The volume per atom and density shown here for 8 crystals that contain calcium were obtained by calculation, with PBEsol as the method and CP2K as the program. Unlike the other columns, the mean atomic mass needs no calculation beyond the chemical formula.

```
crystal	volume per atom (Å³)	mean atomic mass (u)	density (g/cm³)
CaAuP (half-Heusler)	21.6	89.3	6.882
CaTiO3 (cubic perovskite)	11.5	27.2	3.942
Ba2CaWO6 (I4/m)	14.8	59.5	6.678
CaGaSnH (P3m1)	20.1	57.4	4.745
CaBPF10 (P-62m)	12.2	20.9	2.836
Ca6SiGeO2 (P4/mmm)	20.5	37.3	3.020
CaY4CdSe8 (F-43m)	29.3	81.4	4.610
BaSrCaWO6 (I-4)	14.3	54.5	6.324
```

The highest density in the table belongs to CaAuP, at 6.882 g/cm³, and the lowest to CaBPF10, at 2.836 g/cm³. There is a tendency here: where the density is higher, the mean atomic mass is mostly higher as well.

The tendency does not always hold. For BaSrCaWO6 the density is 6.324 g/cm³, for CaY4CdSe8 it is 4.610 g/cm³. The mean atomic mass of BaSrCaWO6 is 54.5 u, which is lower than the 81.4 u of CaY4CdSe8. That CaY4CdSe8 is less dense than BaSrCaWO6 despite its heavier atoms follows from the room they take up. The volume per atom is 29.3 Å³ for CaY4CdSe8 and 14.3 Å³ for BaSrCaWO6, and since density is mean atomic mass divided by volume per atom, this accounts for the difference.